# Calculated volume per atom and density of states near the Fermi level for crystals of two elements

For 10 crystals of two elements, we calculated the volume per atom and density of states near the Fermi level with PBEsol in the unnamed plane-wave code, and the results are gathered in the table below. The mean atomic mass follows from the formula and does not depend on the calculations.

<table>
<tr><th>crystal</th><th>structure</th><th>mean atomic mass (u)</th><th>volume per atom (Å³)</th><th>DOS within 0.2 eV of the Fermi level (states/eV per atom)</th></tr>
<tr><td>CaPb2</td><td>P6_3/mmc</td><td>151.49</td><td>30.840</td><td>0.43</td></tr>
<tr><td>InSn</td><td>C222</td><td>116.76</td><td>26.656</td><td>0.50</td></tr>
<tr><td>Mg2Cd</td><td>antifluorite</td><td>53.67</td><td>24.696</td><td>0.49</td></tr>
<tr><td>ZrAg</td><td>P4/mmm</td><td>99.55</td><td>18.926</td><td>0.94</td></tr>
<tr><td>ScS</td><td>NiAs type</td><td>38.51</td><td>17.355</td><td>0.61</td></tr>
<tr><td>V3Sn</td><td>Pm-3n</td><td>67.88</td><td>14.709</td><td>1.47</td></tr>
<tr><td>Co2Cu</td><td>P2/m</td><td>60.47</td><td>10.720</td><td>1.11</td></tr>
<tr><td>FeN</td><td>zinc blende</td><td>34.93</td><td>9.097</td><td>0.64</td></tr>
<tr><td>Fe2B</td><td>I4/mcm</td><td>40.83</td><td>8.604</td><td>0.83</td></tr>
<tr><td>CoB</td><td>CsCl type</td><td>34.87</td><td>7.416</td><td>0.42</td></tr>
</table>

In this table, the volume per atom and the density of states near the Fermi level show no clear relation to each other. For the density of states near the Fermi level, the two extremes are V3Sn, at 1.47 states/eV per atom, and CoB, at 0.42 states/eV per atom.